**Computed maximum atomic spin moment, lattice parameter a and band gap for crystals of space group Fm-3m that contain oxygen**

The data set covers 20 crystals of space group Fm-3m that contain oxygen. For each of them it gives the maximum atomic spin moment, lattice parameter a and band gap, calculated with PBEsol using the unnamed plane-wave code.

| crystal | max. spin moment of an atom (μB) | a (Å) | band gap (eV) |
|---|---|---|---|
| PaBa2NdO6 | 2.8 | 8.867 | 0.5 |
| Ba2FeBiO6 | 2.4 | 8.242 | 0.0 |
| Ba2NaRuO6 | 0.1 | 8.187 | 0.0 |
| Ba2ZrRuO6 | 1.1 | 8.137 | 0.0 |
| Ba2RuSnO6 | 1.1 | 8.114 | 0.0 |
| ZrRuPb2O6 | 1.0 | 8.053 | 0.0 |
| Pr2TiCdO6 | 2.0 | 8.024 | 0.0 |
| ScMn2SbO6 | 4.6 | 7.884 | 0.7 |
| Ba2AlOsO6 | 1.1 | 7.866 | 0.0 |
| Sr2GaOsO6 | 1.2 | 7.806 | 0.0 |
| La2TiFeO6 | 3.4 | 7.801 | 0.0 |
| Sr2VReO6 | 0.3 | 7.748 | 0.0 |
| La2TiNiO6 | 1.5 | 7.743 | 0.8 |
| La2TiMnO6 | 1.2 | 7.674 | 0.0 |
| Pr2TiMnO6 | 2.2 | 7.623 | 0.0 |
| Gd2TiCoO6 | 6.7 | 7.559 | 0.0 |
| La2AlFeO6 | 0.8 | 7.535 | 0.0 |
| AlFeBi2O6 | 0.8 | 7.510 | 0.0 |
| Lu2TiCoO6 | 0.7 | 7.499 | 0.0 |
| MnCd2SiO6 | 2.3 | 7.293 | 0.4 |

Of all entries, PaBa2NdO6 has the largest lattice parameter a (8.867 Å) and MnCd2SiO6 the smallest (7.293 Å). In this table, lattice parameter a and maximum atomic spin moment show no clear relation.

La2TiFeO6 and Sr2VReO6 have nearly the same lattice parameter a (7.801 Å and 7.748 Å) but clearly different maximum atomic spin moment: 3.4 μB against 0.3 μB. A mean lattice parameter a of 8.236 Å is found for the 6 crystals that contain barium, and one of 7.697 Å for all others.